# Computed work function and maximum atomic spin moment of selected films with (110) faces that contain cobalt

I calculated the work function and maximum atomic spin moment for 13 films with (110) faces that contain cobalt with r2SCAN, using the unnamed plane-wave code, and list the results below. I took the structures from an earlier relaxation at the PBEsol level.

```
crystal             crystal structure                    film  work function (eV)  max. spin moment of an atom (μB)
MnCo2Ni2Pt2W(110)                   –   8 Å, W at the surface                 5.1                              3.35
CoCuPt2(110)                     Pmmm                   6.5 Å                 5.1                              2.26
MnFeCo2Ni2Pt2(110)                  –  8 Å, Fe at the surface                 5.0                              3.57
FeCo2Pt(110)                     Pmmm                   4.2 Å                 5.0                              3.11
CoNiPd2(110)                     Pmm2                  10.6 Å                 4.9                              2.23
MnFe2Co(110)                   P4/mmm                   5.9 Å                 4.8                              3.61
MnCoNiSi(110)                       –  8 Å, Ni at the surface                 4.8                              3.77
FeCo(110)                   CsCl type                   4.0 Å                 4.7                              3.01
FeCo2Ni3(110)                    P4mm                   3.5 Å                 4.7                              3.17
CoNiCu(110)                      I4mm                   8.7 Å                 4.6                              2.07
MnCo2Si(110)                  Heusler                   7.9 Å                 4.6                              3.59
Fe2CoNiB2(110)                   Fmm2                   3.6 Å                 4.4                              2.75
FeCoB(110)                       Fmmm                   5.3 Å                 4.2                              2.85
```

Averaged over the 4 crystals that contain platinum, the work function is 5.0 eV. For the rest it is 4.6 eV. Sorting by maximum atomic spin moment does not bring the work function into any clear order.